Using Quantum ESPRESSO with PBE, I obtained the degree of spin polarisation near the Fermi level and net spin moment per atom of 17 crystals of space group P4mm, listed in the table below. I derived the mean atomic mass from the chemical formula, not from the calculations.

```
crystal,mean atomic mass (u),degree of spin polarisation (%),net moment per atom (μB)
SrV2C2,42.71,3,0.10
VAlCoCu,50.10,8,0.13
Li3Zn3Cr2,40.12,13,0.95
Ba2CoNiSe4,88.52,15,0.07
Mn2Al2GaPb,73.46,15,0.69
Mn3Cd2Ni3C2,58.97,16,0.65
TiAlCoAg,60.41,21,0.16
Fe2SeI2O,76.74,29,0.75
FeCu3Sb2,81.67,43,0.46
MnFe3Pd2Pt2,103.18,50,1.78
Fe2PdPt,103.30,51,1.59
ZnFeNiSn,74.66,52,0.62
FeNi4Cu2Pt,76.60,52,0.66
FeNi,57.27,53,1.61
MnFeCoPt,91.20,56,2.23
Fe2CoNi,57.33,62,1.87
MnBiO3,62.38,82,0.79
```

The net spin moment per atom ranges from 0.07 μB for Ba2CoNiSe4 to 2.23 μB for MnFeCoPt. Looking at the net spin moments per atom and degrees of spin polarisation near the Fermi level together, a larger net spin moment per atom is mostly accompanied by a higher degree of spin polarisation near the Fermi level.

The tendency does not hold for Li3Zn3Cr2 and FeCu3Sb2. The net spin moment per atom of Li3Zn3Cr2 is larger (0.95 μB, against 0.46 μB for FeCu3Sb2). Its degree of spin polarisation near the Fermi level is lower (13 %, against 43 %). The net spin moment per atom of Mn3Cd2Ni3C2 (0.65 μB) is close to that of FeNi4Cu2Pt (0.66 μB), whereas the degree of spin polarisation near the Fermi level is 16 % for Mn3Cd2Ni3C2 and 52 % for FeNi4Cu2Pt.